# Gap between filled and empty levels and maximum atomic spin moment of carbon-doped crystals

So what's in the table: 10 carbon-doped crystals, with gap between filled and empty levels and maximum atomic spin moment for each, worked out using PBE in the unnamed code.

```
crystal,crystal structure,defect,gap between filled and empty levels (eV),max. spin moment of an atom (μB)
Mg2SiSnN4,I-4,"C-doped, cell of 40 atoms",0.544,0.4
AlGa2B2N5,Imm2,"C-doped, cell of 50 atoms",0.517,0.3
AlN,wurtzite,"C-doped, cell of 48 atoms",0.385,0.3
Sr6GaN5,P6_3/mcm,"C-doped, cell of 24 atoms",0.325,0.4
ScInN2,P3m1,"C-doped, cell of 36 atoms",0.277,0.4
Al2InN3,Cmc2_1,"C-doped, cell of 36 atoms",0.000,0.3
Y2ScAlN4,R-3m,"C-doped, cell of 32 atoms",0.000,0.4
AlGaIn2N4,Pm,"C-doped, cell of 32 atoms",0.000,0.2
Al3GaIn2N6,P3m1,"C-doped, cell of 36 atoms",0.000,0.3
Li3N,P6/mmm,"C-doped, +1% biaxial strain in the (0001) plane, cell of 32 atoms",0.000,0.4
```

Sorting by gap between filled and empty levels doesn't put maximum atomic spin moment in any recognisable order here. Take the 4 crystals that contain indium: mean gap between filled and empty levels 0.069 eV. The others: mean gap between filled and empty levels 0.295 eV.